## Ionisation energy, minimum direct gap and surface energy of films that contain germanium

For 18 films that contain germanium, we calculated the ionisation energy, minimum direct gap and surface energy with r2SCAN as implemented in the unnamed code.

| crystal | crystal structure | film | ionisation energy (eV) | minimum direct gap (eV) | surface energy (J/m²) |
|---|---|---|---|---|---|
| Sc2Ge2Te4Se(010) | Cm | 5.8 Å | 5.26 | 1.76 | 0.16 |
| HgGeS(11-20) | P3m1 | 10.7 Å | 5.42 | 1.42 | 0.23 |
| CdGeAs2(110) | I-42d | 4.2 Å | 5.54 | 1.18 | 0.49 |
| Ga2GeTe(110) | I-42d | 4.2 Å | 5.25 | 1.49 | 0.49 |
| SrGeF6(110) | Fm-3m | 8.9 Å | 8.13 | 5.56 | 0.60 |
| Ag2GeO3(100) | Pmmn | 9.1 Å | 5.52 | 0.32 | 0.69 |
| CaMgGe(110) | half-Heusler | 4.8 Å | 3.31 | 0.91 | 0.70 |
| TiGeO4(010) | Cmmm | 6.4 Å | 8.21 | 2.25 | 0.85 |
| Si2GeSnC2(100) | I-4m2 | 3.5 Å | 4.08 | 0.48 | 0.91 |
| Si6GeC(11-20) | R3m | 3.7 Å | 5.16 | 0.95 | 0.98 |
| Ca2Ge3O8(110) | C2/m | 10.3 Å | 6.86 | 3.77 | 0.99 |
| Si3GeSnC3(11-20) | P3m1 | 6.7 Å | 4.75 | 0.80 | 0.99 |
| MgGeN2(11-20) | P3m1 | 16.0 Å | 4.76 | 0.96 | 1.16 |
| ZrGeO4(010) | Cmmm | 13.4 Å | 7.66 | 1.83 | 1.19 |
| ZnGeN2(11-20) | R3m | 8.1 Å | 5.55 | 0.62 | 1.35 |
| Ge2SnO6(001) | C2/c | 5.3 Å | 7.27 | 1.93 | 1.39 |
| SiGeN2O(100) | P2_1 | 9.5 Å | 6.97 | 3.63 | 1.83 |
| Ge3N4(0001) | P6_3/m | 7.7 Å | 6.16 | 1.19 | 2.29 |

- A higher ionisation energy generally goes with a larger minimum direct gap, although not in every case.
- A departure from this pattern appears for Ag2GeO3(100) and MgGeN2(11-20). The ionisation energy is higher for Ag2GeO3(100) (5.52 eV) than for MgGeN2(11-20) (4.76 eV), yet the minimum direct gap is smaller for Ag2GeO3(100) (0.32 eV) than for MgGeN2(11-20) (0.96 eV).
- Across the table, the ionisation energy spans from 3.31 eV for CaMgGe(110) up to 8.21 eV for TiGeO4(010).
- Despite a similar ionisation energy, 8.13 eV for SrGeF6(110) and 8.21 eV for TiGeO4(010), the two crystals differ clearly in minimum direct gap: 5.56 eV against 2.25 eV.
- Separating the 6 crystals that contain oxygen from the rest gives mean ionisation energy values of 7.08 eV and 5.28 eV, respectively.